For each of 10 crystals that contain zinc, the electronic permittivity, band gap and minimum optical phonon frequency were calculated with r2SCAN in the unnamed plane-wave code and entered in the table below.

| crystal | electronic relative permittivity | band gap (eV) | min. optical phonon at Γ (cm⁻¹) |
|---|---|---|---|
| RbZnF3 (cubic perovskite) | 2.4 | 4.658 | 124 |
| CsZnF3 (cubic perovskite) | 2.6 | 4.615 | 122 |
| Mg3ZnO4 (Pm-3m) | 3.4 | 3.050 | 191 |
| Mg2ZnC3N6 (C2/m) | 3.6 | 3.451 | 135 |
| ZnO2 (Pa-3) | 3.8 | 2.882 | 132 |
| ZnGeO3 (R-3) | 4.0 | 3.195 | 132 |
| ZnAlNO (Pmc2_1) | 4.2 | 2.482 | 106 |
| ZnBeS2 (R3m) | 5.2 | 3.294 | 115 |
| ZnSe (wurtzite) | 6.3 | 1.919 | 55 |
| ZnTe (P6_3mc) | 7.8 | 1.793 | 27 |

The highest minimum optical phonon frequency belongs to Mg3ZnO4 (191 cm⁻¹) and the lowest to ZnTe (27 cm⁻¹). The electronic permittivity and the minimum optical phonon frequency broadly run against each other: crystals whose electronic permittivity is higher mostly have a lower minimum optical phonon frequency. A departure from this is found for Mg2ZnC3N6 and RbZnF3. Although the electronic permittivity of Mg2ZnC3N6 is higher (3.6 versus 2.4), its minimum optical phonon frequency is higher (135 cm⁻¹ versus 124 cm⁻¹). A mean minimum optical phonon frequency of 140 cm⁻¹ is found for the 4 crystals that contain oxygen, and of 96 cm⁻¹ for the rest.